### Values of minimum optical phonon frequency, elastic constant C44 and elastic constant C33 for crystals of three elements

Each row of the table is one of 9 crystals of three elements. The columns hold minimum optical phonon frequency, elastic constant C44 and elastic constant C33, and these were computed in UPET 0.3.1 with PET-MAD-S 1.6.

| crystal | min. optical phonon at Γ (cm⁻¹) | C44 (GPa) | C33 (GPa) |
|---|---|---|---|
| HfWN2 (P-6) | 143.31 | 182 | 576 |
| HfNb5N6 (P-6m2) | 76.77 | 170 | 581 |
| Rh2IrSn (I4/mmm) | 113.55 | 109 | 341 |
| SrSiN2 (P4/nmm) | 150.54 | 91 | 229 |
| Pb2SeS (R-3m) | 45.61 | 39 | 70 |
| CdPb2S3 (P-3m1) | 30.09 | 36 | 95 |
| LiSbSe2 (R-3m) | -26.61 | 22 | 62 |
| Na4LiBr5 (I4/mmm) | -85.02 | 12 | 49 |
| YCuTe2 (I-42d) | 37.39 | 8 | 43 |

The elastic constant C44 and the elastic constant C33 tend to move together. A crystal with a higher elastic constant C44 usually has a higher elastic constant C33 as well. Not every pair fits. Compare HfWN2 (elastic constant C44 182 GPa, elastic constant C33 576 GPa) with HfNb5N6 (elastic constant C44 170 GPa, elastic constant C33 581 GPa). The elastic constant C44 is higher for HfWN2, and yet the elastic constant C33 is lower. It helps to look at a subset. Among the crystals, 3 contain nitrogen. Their mean elastic constant C44 is 148 GPa, against 38 GPa for the remaining ones. Read the negative entries with care. Each one marks an imaginary frequency, so the structure, as given, is not stable.